Calculated mean nearest-neighbour distance, density of states near the Fermi level and formation energy for crystals that contain ruthenium

The table below lists mean nearest-neighbour distance, density of states near the Fermi level and formation energy for 7 crystals that contain ruthenium, all calculated with PBEsol in VASP.

| crystal | structure | mean nearest-neighbour distance (Å) | DOS within 0.2 eV of the Fermi level (states/eV per atom) | formation energy (eV/atom) |
|---|---|---|---|---|
| NiRu7 | Im-3m | 2.590 | 2.1 | 0.60 |
| Ru2CO | P-6m2 | 2.094 | 0.9 | 0.17 |
| TiCoNiRu | F-43m | 2.529 | 0.9 | −0.16 |
| Ru3WGe4 | R3 | 2.452 | 0.7 | −0.19 |
| Ag3Ru3Mo2 | Amm2 | 2.620 | 0.7 | 0.38 |
| La2AlRuO6 | Fm-3m | 2.042 | 0.4 | −2.78 |
| CaRu2P2 | I4/mmm | 2.479 | 0.3 | −0.97 |

By and large, the mean nearest-neighbour distance is larger for crystals whose formation energy is higher. An exception shows up with Ru2CO, whose formation energy of 0.17 eV/atom is higher than that of CaRu2P2 (−0.97 eV/atom). Its mean nearest-neighbour distance, 2.094 Å, is nonetheless smaller than the 2.479 Å of CaRu2P2. For La2AlRuO6 the mean nearest-neighbour distance is 2.042 Å, the smallest in the set, whereas Ag3Ru3Mo2 reaches 2.620 Å, the largest.